I calculated the maximum atomic spin moment and Fermi velocity of 6 crystals with the half-Heusler structure with r2SCAN+rVV10, running VASP, and set out the values in the table below. The atomic positions and cell shapes are those obtained by an earlier relaxation with PBE. The mean atomic mass is derived from the formula of each crystal and not from the calculations.

| crystal | max. spin moment of an atom (μB) | mean Fermi velocity (×10⁵ m/s) | mean atomic mass (u) |
|---|---|---|---|
| HfCoSi | 0.69 | 2.4 | 89 |
| HfVSi | 2.89 | 3.1 | 86 |
| MnCuSb | 4.27 | 6.4 | 80 |
| MnNiSb | 3.96 | 7.6 | 78 |
| MnPtSb | 4.13 | 8.1 | 124 |
| MnPdSb | 4.19 | 8.5 | 94 |

The maximum atomic spin moment ranges from 0.69 μB for HfCoSi to 4.27 μB for MnCuSb. There is a tendency, though not a strict one, for the Fermi velocity to increase with the maximum atomic spin moment. I note an exception in MnCuSb and MnPtSb. Although MnCuSb has a larger maximum atomic spin moment (4.27 μB) than MnPtSb (4.13 μB), its Fermi velocity of 6.4 ×10⁵ m/s is lower than the 8.1 ×10⁵ m/s found for MnPtSb. The series MnNiSb 3.96 μB, MnPdSb 4.19 μB, MnPtSb 4.13 μB, in which only one element changes down a group, shows no consistent rise or fall in the maximum atomic spin moment.